## Gap between filled and empty levels and maximum atomic spin moment for point defects in crystals that contain fluorine

We start from a table of 9 point defects in crystals that contain fluorine. For each one it gives the gap between filled and empty levels and maximum atomic spin moment, as calculated with PBE in SIESTA. The crystal structures used here had been relaxed beforehand with r2SCAN.

<table>
<tr><th>crystal</th><th>crystal structure</th><th>defect</th><th>gap between filled and empty levels (eV)</th><th>max. spin moment of an atom (μB)</th></tr>
<tr><td>BaSr3F8</td><td>Pm-3m</td><td>H interstitial, cell of 25 atoms</td><td>3.434</td><td>0.840</td></tr>
<tr><td>LiF</td><td>rock salt</td><td>F vacancy, cell of 53 atoms</td><td>1.539</td><td>0.114</td></tr>
<tr><td>CaClF</td><td>P6_3/mmc</td><td>Sc-doped, cell of 24 atoms</td><td>0.367</td><td>0.806</td></tr>
<tr><td>LaLuF6</td><td>P2/m</td><td>Hf-doped, cell of 32 atoms</td><td>0.198</td><td>0.690</td></tr>
<tr><td>Cs3AlF6</td><td>Fm-3m</td><td>Al vacancy, cell of 39 atoms</td><td>0.110</td><td>0.395</td></tr>
<tr><td>RbNaF2</td><td>R-3m</td><td>F vacancy, cell of 27 atoms</td><td>0.000</td><td>0.121</td></tr>
<tr><td>Rb2NaYF6</td><td>Fm-3m</td><td>Zr-doped, cell of 40 atoms</td><td>0.000</td><td>0.695</td></tr>
<tr><td>Cs2YAgF6</td><td>Fm-3m</td><td>Cd-doped, cell of 40 atoms</td><td>0.000</td><td>0.481</td></tr>
<tr><td>Cs2NaYF6</td><td>Fm-3m</td><td>Zr-doped, cell of 40 atoms</td><td>0.000</td><td>0.792</td></tr>
</table>

In this table, the maximum atomic spin moment and the gap between filled and empty levels show no clear relation.